Below are 7 titanium interstitials in crystals that contain oxygen with their maximum gap near the Fermi level, maximum shift of a host atom and defect formation energy. All values were calculated with PBEsol in the unnamed plane-wave code.

```
crystal        crystal structure                             defect  max. gap near the Fermi level (eV)  max. shift of a host atom (Å)  defect formation energy (eV)
Zr2HfTiO8                   C222  Ti interstitial, cell of 37 atoms                               2.979                           0.59                           1.0
ZrTiO4                    Pmc2_1  Ti interstitial, cell of 25 atoms                               2.874                           0.31                           0.3
ZrTi3O8                       Pm  Ti interstitial, cell of 25 atoms                               2.749                           0.30                           0.4
HfTi3O8                     C222  Ti interstitial, cell of 37 atoms                               2.459                           0.51                          -0.9
Ti3Ag2P6TeO24                 R3  Ti interstitial, cell of 37 atoms                               2.121                           0.84                           0.2
PbTiO3                      P4mm  Ti interstitial, cell of 31 atoms                               1.576                           0.87                           1.4
Cd2SnO4                     Pbam  Ti interstitial, cell of 29 atoms                               0.436                           0.86                           1.0
```

On the whole, crystals with a larger maximum gap near the Fermi level have a smaller maximum shift of a host atom, though not without exceptions. Take the Ti interstitial in Zr2HfTiO8 and the Ti interstitial in ZrTi3O8, which do not fit: the maximum gap near the Fermi level of the Ti interstitial in Zr2HfTiO8 is larger (2.979 eV, against 2.749 eV for the Ti interstitial in ZrTi3O8), whilst its maximum shift of a host atom is larger (0.59 Å, against 0.30 Å). Averaged over the 3 crystals that contain zirconium, the maximum gap near the Fermi level is 2.867 eV. For the others it is 1.648 eV. The defect energies are for neutral defects, with atoms exchanged with the pure elements.